### Band gaps of crystals that contain gallium: calculated values

Calculations with HSE06 in VASP gave the band gaps shown below for 14 crystals that contain gallium. Before these calculations, all structures had been relaxed with r2SCAN. The column for mean atomic mass follows directly from each formula and involves no calculation of the crystal.

```
crystal          structure  band gap (eV)  mean atomic mass (u)
Al5Ga3Sb3As5            Cm           1.06                 67.75
AlGa3SbP3             Pmm2           1.47                 56.35
AlGa2In2P5           I-4m2           2.23                 55.09
AlGaIn2O6               Cm           3.01                 42.23
Al2Ga3P5              Imm2           2.28                 41.80
Ga3In2Sb5             Imm2           0.49                104.76
ZnGaSbS                R3m           0.63                 72.23
AlGaBN3               P3m1           4.13                 24.92
AlGa2As2P             Imm2           2.07                 57.87
NbGaPt        half-Heusler           1.09                119.24
Ga2In3As3P2            R3m           0.66                 77.06
Ga3Sb2P               Imm2           0.92                 80.61
GaN               wurtzite           3.19                 41.87
SrGaSiH               P3m1           0.96                 46.61
```

The band gap is largest for AlGaBN3, at 4.13 eV, and smallest for Ga3In2Sb5, at 0.49 eV. The band gap and the mean atomic mass tend to move in opposite directions. Where the band gap is larger, the mean atomic mass is mostly lower. NbGaPt departs from the tendency relative to ZnGaSbS: a larger band gap (1.09 eV against 0.63 eV) with a higher mean atomic mass (119.24 u against 72.23 u).